The maximum atomic spin moment and gap between filled and empty levels listed here for 9 point defects in crystals that contain barium are calculated values (RPBE, SIESTA). Before the property calculations, each structure was relaxed with PBE.

```
crystal    crystal structure                                      defect  max. spin moment of an atom (μB)  gap between filled and empty levels (eV)
BaTiO3                   R3m                  Fe-doped, cell of 35 atoms                              3.14                                     0.000
Ba2ZrTiO6               P4mm                   N-doped, cell of 40 atoms                              0.70                                     0.000
BaSiN2                  Cmce                   C-doped, cell of 32 atoms                              0.48                                     0.334
BaBe3O4                P-62c  Be vacancy (3-fold site), cell of 63 atoms                              0.50                                     0.367
BaLiGaF6                P312                 F vacancy, cell of 26 atoms                              0.53                                     0.673
Ba2LaTaO6                R-3                                     16.7% N                              0.81                                     0.024
Ba2ZrSnO6              Fm-3m                   N-doped, cell of 40 atoms                              0.75                                     0.000
Ba2ZrHfO6             P4/mmm                   P-doped, cell of 30 atoms                              0.67                                     0.207
BaHfFe2O6                 R3                  Co-doped, cell of 30 atoms                              3.85                                     0.000
```

On the whole, the gap between filled and empty levels is smaller for crystals whose maximum atomic spin moment is larger. An exception: the F vacancy in BaLiGaF6 has a larger maximum atomic spin moment than C-doped BaSiN2 (0.53 μB against 0.48 μB), yet its gap between filled and empty levels is larger (0.673 eV against 0.334 eV). The maximum atomic spin moment is largest for Co-doped BaHfFe2O6 (3.85 μB) and smallest for C-doped BaSiN2 (0.48 μB).